Change in volume per atom and maximum gap near the Fermi level across point defects in crystals that contain molybdenum

Here we turn to 7 point defects in crystals that contain molybdenum. Their change in volume per atom and maximum gap near the Fermi level, as calculated with optB88-vdW in CP2K 2026.2, are listed in the table that follows.

```
crystal     crystal structure                      defect  change in volume (%)  max. gap near the Fermi level (eV)
WMoSe4                  P-6m2                    6.25% Sb                   1.7                                 0.9
WMoS4                    Pmmn                      25% Al                   0.8                                 0.5
WMo3Se3S5                  Pm  As-doped, cell of 24 atoms                   0.1                                 0.7
W3MoTe2Se6               Pmm2  Sb-doped, cell of 24 atoms                   0.0                                 0.6
WMoSe3S                  P3m1  Br-doped, cell of 36 atoms                  -0.2                                 0.5
Mo2SeS3                  P3m1  Cl-doped, cell of 24 atoms                  -1.0                                 0.5
Mo4Se5S3                   Cm                       10% P                  -1.4                                 0.4
```

In the table, WMoSe4 with 6.25% Sb has the largest change in volume per atom and Mo4Se5S3 with 10% P the smallest, with values of 1.7 % and -1.4 % respectively. The table suggests that the maximum gap near the Fermi level generally follows the change in volume per atom: crystals whose change in volume per atom is larger mostly have a maximum gap near the Fermi level that is larger too. The tendency does not hold for WMoS4 with 25% Al and Sb-doped W3MoTe2Se6. With a larger change in volume per atom (0.8 % against 0.0 %), WMoS4 with 25% Al still has a smaller maximum gap near the Fermi level (0.5 eV against 0.6 eV).